For 7 crystals of space group Pm-3m, the maximum zone-centre phonon frequency without LO shift, minimum optical phonon frequency and mean nearest-neighbour distance were calculated with r2SCAN, using VASP, and the results are collected in the table.

```
crystal,"max. phonon at Γ, no LO shift (cm⁻¹)",min. optical phonon at Γ (cm⁻¹),mean nearest-neighbour distance (Å)
Mg3ZnS4,315.05,-120.37,2.581
Ca3GeO,357.68,96.38,2.553
CaCd3O4,406.42,99.91,2.370
Sc3PbB,474.19,108.42,2.532
Sc3SnB,481.71,125.41,2.519
HfTa3C4,656.32,149.61,2.252
ZrV3C4,794.83,165.24,2.157
```

The mean nearest-neighbour distance and the minimum optical phonon frequency move mostly in opposite directions: a larger mean nearest-neighbour distance usually goes with a lower minimum optical phonon frequency. Compare Sc3PbB with CaCd3O4: although Sc3PbB has the larger mean nearest-neighbour distance, 2.532 Å as opposed to 2.370 Å, its minimum optical phonon frequency (108.42 cm⁻¹) is higher than that of CaCd3O4 (99.91 cm⁻¹). In the mean nearest-neighbour distance column, the top value is found for Mg3ZnS4 and the bottom value for ZrV3C4, 2.581 Å and 2.157 Å respectively. A remark on reading the table: imaginary phonon frequencies are written as negative numbers. If one occurs, the structure cannot be stable in this form.